Below are 13 films that contain platinum with their surface energy and mean nearest-neighbour distance, all computed at the SevenNet-l3i5 level using SevenNet.

```
crystal        crystal structure    film  surface energy (J/m²)  mean nearest-neighbour distance (Å)
NiPtSiGe(010)             P2_1/m   7.1 Å                  1.229                                 2.34
CoNiPt(11-20)               P3m1   4.0 Å                  2.050                                 2.38
PtSi(010)                   Pnma   7.2 Å                  1.212                                 2.40
Pt2SiGe(100)              Pmn2_1   5.4 Å                  1.146                                 2.45
VPtSi(110)          half-Heusler  10.3 Å                  1.410                                 2.47
FePt(11-20)                 R-3m   4.0 Å                  2.099                                 2.50
PtTe(11-20)                 R-3m   4.0 Å                  0.779                                 2.54
YPt2Ge2(110)              P4/nmm   8.4 Å                  0.858                                 2.60
AlPt(110)              CsCl type  10.9 Å                  0.848                                 2.60
NiPt(110)                 P4/mmm  15.4 Å                  1.969                                 2.63
PtW(001)                    Pmma  19.9 Å                  1.475                                 2.74
AuPt(110)                 P4/mmm   5.9 Å                  1.400                                 2.78
CdPt3(111)            Cu3Au type   9.2 Å                  1.280                                 2.82
```

Here the mean nearest-neighbour distance does not follow the surface energy in any obvious way.